Listed below are the lattice parameter a, elastic constant C12 and minimum optical phonon frequency of 9 crystals of space group F-43m that contain oxygen, as obtained from calculations at the MACE-MPA-0 level with MACE 0.3.16.

\begin{tabular}{lrrr}
\hline
crystal & a (Å) & C12 (GPa) & min. optical phonon at Γ (cm⁻¹) \\
\hline
NaLiTi4O8 & 8.593 & 110.6 & 112.7 \\
TiNi4SiO8 & 8.277 & 120.5 & 139.2 \\
Mg4HfSiO8 & 8.460 & 112.0 & 141.4 \\
CaMgAl4O8 & 8.352 & 144.8 & 221.2 \\
Mg4TiSiO8 & 8.329 & 108.2 & 174.3 \\
LiGaIr4O8 & 8.585 & 99.6 & 84.0 \\
MgZnGa4O8 & 8.451 & 134.2 & 121.2 \\
BaSrHfTaO6 & 8.273 & 87.0 & -56.2 \\
MgCr4O8 & 8.360 & 86.0 & 117.2 \\
\hline
\end{tabular}

A positive relation between elastic constant C12 and minimum optical phonon frequency is apparent. Crystals whose elastic constant C12 is higher generally have a higher minimum optical phonon frequency, though not in every case. MgZnGa4O8 and Mg4TiSiO8 go against this tendency. MgZnGa4O8 has the higher elastic constant C12 of the two (134.2 GPa against 108.2 GPa). Yet its minimum optical phonon frequency is lower: 121.2 cm⁻¹ against 174.3 cm⁻¹. A comparison of BaSrHfTaO6 and MgCr4O8 shows that a nearly equal elastic constant C12 (87.0 GPa, 86.0 GPa) can go with a clearly different minimum optical phonon frequency (-56.2 cm⁻¹, 117.2 cm⁻¹). With an elastic constant C12 of 144.8 GPa, CaMgAl4O8 stands at the top of the set. MgCr4O8 stands at the bottom, with 86.0 GPa.

Negative entries in the phonon frequency table represent imaginary frequencies. Their presence shows that the structure is not stable in the form considered. Calculations of this kind do not establish whether all of these crystals can be made, and some of them exist only on paper.